We report the transverse speed of sound and volume per atom of 11 crystals that contain titanium. Every value results from a calculation with PBEsol in Quantum ESPRESSO 7.5.

| crystal | structure | transverse speed of sound (km/s) | volume per atom (Å³) |
|---|---|---|---|
| ZrTi2B6 | R-3m | 7.003 | 9.003 |
| TiTaRh6 | Fm-3m | 3.581 | 13.994 |
| TiVRu2 | Heusler | 3.398 | 13.582 |
| Li4ZrTiO6 | C2 | 4.423 | 9.239 |
| TiSi5N8 | F-43m | 6.624 | 8.743 |
| TiSiN2O | Cc | 3.960 | 14.100 |
| TiTa2Ru3 | P4/mmm | 2.627 | 14.989 |
| TiPtSi | Pnma | 3.192 | 14.514 |
| HfTiN2 | P4/mmm | 4.289 | 10.460 |
| TiSiO4 | I-4m2 | 4.949 | 10.049 |
| TiGeO4 | Cmmm | 4.863 | 9.930 |

The transverse speed of sound and the volume per atom run in opposite directions: where the transverse speed of sound is higher, the volume per atom is usually smaller. One exception is TiSiN2O: its transverse speed of sound is higher than that of TiVRu2 (3.960 km/s against 3.398 km/s), yet its volume per atom is larger (14.100 Å³ against 13.582 Å³). The largest volume per atom belongs to TiTa2Ru3 (14.989 Å³) and the smallest volume per atom to TiSi5N8 (8.743 Å³).